Calculated maximum gap near the Fermi level and maximum atomic spin moment of point defects in crystals that contain nitrogen

For 6 point defects in crystals that contain nitrogen, the maximum gap near the Fermi level and maximum atomic spin moment were computed with HSE06 using VASP, and the results are given in the table. Structural relaxation preceded the calculations and was carried out with PBEsol.

| crystal | crystal structure | defect | max. gap near the Fermi level (eV) | max. spin moment of an atom (μB) |
|---|---|---|---|---|
| Si5GeN8 | I-4 | N vacancy (next to 1 Ge and 2 Si), cell of 27 atoms | 1.564 | 0.176 |
| GaAl3N4 | P-43m | Ga vacancy, cell of 31 atoms | 2.383 | 0.471 |
| Si2GeN4 | P2_1/m | O-doped, cell of 28 atoms | 2.389 | 0.345 |
| BN | wurtzite | N interstitial, cell of 37 atoms | 2.997 | 0.527 |
| Si3N4 | Fd-3m | 3.12% C | 3.334 | 0.289 |
| AlN | rock salt | 6.25% C | 5.075 | 0.203 |

The largest maximum gap near the Fermi level belongs to AlN with 6.25% C (5.075 eV), the smallest to the N vacancy in Si5GeN8 (1.564 eV). The maximum gap near the Fermi level and the maximum atomic spin moment of these crystals show no evident connection. Averaged over the 3 crystals that contain silicon, the maximum gap near the Fermi level is 2.429 eV. The remaining crystals give a mean of 3.485 eV.